Calculations with PBE+D3(BJ), performed in VASP 6.6.1, provide the refractive index, band gap and effective hole mass of the 12 crystals of three elements gathered in the following table. The mean atomic mass is not a result of the calculations but follows directly from the chemical formula.

| crystal | structure | long-wavelength refractive index | band gap (eV) | hole mass (mₑ) | mean atomic mass (u) |
|---|---|---|---|---|---|
| GaAlP2 | P3m1 | 3.0 | 1.499 | 0.3 | 39.7 |
| BiTeF | P6_3mc | 3.1 | 0.988 | 0.4 | 118.5 |
| YIO | P4/nmm | 2.2 | 3.413 | 0.6 | 77.3 |
| W2SeS3 | Cm | 3.5 | 0.880 | 0.7 | 90.5 |
| SnPN3 | Amm2 | 2.2 | 1.425 | 0.9 | 38.3 |
| CaSnO2 | P4mm | 2.4 | 1.429 | 1.0 | 47.7 |
| AsPI6 | R3 | 3.0 | 1.869 | 1.0 | 108.4 |
| Sn2I3Br | P3m1 | 2.5 | 1.694 | 1.1 | 116.3 |
| ScAlO3 | R3m | 2.0 | 2.763 | 1.2 | 24.0 |
| Pd3P2S8 | P-3m1 | 2.7 | 1.389 | 1.2 | 49.1 |
| Ag2TeO3 | Pma2 | 2.6 | 1.335 | 1.6 | 65.2 |
| BiSbBr6 | C2 | 2.2 | 2.285 | 2.1 | 101.3 |

In terms of refractive index, the table spans from ScAlO3, at 2.0, up to W2SeS3, at 3.5. On the whole, the band gap is smaller where the refractive index is higher, although the trend is not strict. Not every pair follows this pattern. Although AsPI6 has a higher refractive index than SnPN3, 3.0 versus 2.2, its band gap of 1.869 eV is larger than that of SnPN3, which is 1.425 eV. If we separate the 4 crystals that contain oxygen from the rest, their mean refractive index is 2.3, against 2.8 for the others.